### Films that contain oxygen: surface energy and mean nearest-neighbour distance

The table lists 13 films that contain oxygen with their surface energy and mean nearest-neighbour distance. I calculated all values with rigid-ion Morse in LAMMPS 22 Jul 2025.

\begin{tabular}{lrrrr}
\hline
crystal & crystal structure & film & surface energy (J/m²) & mean nearest-neighbour distance (Å) \\
\hline
Al2O3(11-20) & R3m & 7.6 Å & 2.502 & 1.75 \\
Sc2TiSiO7(010) & Cm & 4.4 Å & 1.594 & 1.76 \\
MgGeO3(001) & C2/c & 7.7 Å & 1.700 & 1.76 \\
TiSiO4(010) & Cmmm & 9.5 Å & 1.782 & 1.81 \\
TiGeO4(100) & Pmn2\_1 & 8.7 Å & 2.222 & 1.81 \\
Cu2O(111) & Pn-3m & 7.4 Å & 0.729 & 1.84 \\
ScAlO3(11-20) & R-3 & 10.2 Å & 2.073 & 1.86 \\
MgZnO2(010) & Cmmm & 7.7 Å & 2.912 & 1.90 \\
ZnO(10-10) & wurtzite & 5.7 Å & 1.212 & 1.91 \\
ZrTiO4(100) & I-4m2 & 7.7 Å & 1.763 & 1.93 \\
MgO(10-10) & P6\_3/mmc & 9.1 Å & 1.084 & 2.01 \\
Mg3Zn2O5(100) & C2/m & 12.9 Å & 2.768 & 2.01 \\
Mg2ZnO3(001) & Immm & 9.1 Å & 1.989 & 2.05 \\
\hline
\end{tabular}

I find the largest mean nearest-neighbour distance for Mg2ZnO3(001) (2.05 Å) and the smallest for Al2O3(11-20) (1.75 Å). Sorting by mean nearest-neighbour distance does not bring the surface energy into any recognisable order. The mean nearest-neighbour distance hardly differs between Al2O3(11-20) (1.75 Å) and Sc2TiSiO7(010) (1.76 Å), while the surface energy does, at 2.502 J/m² against 1.594 J/m².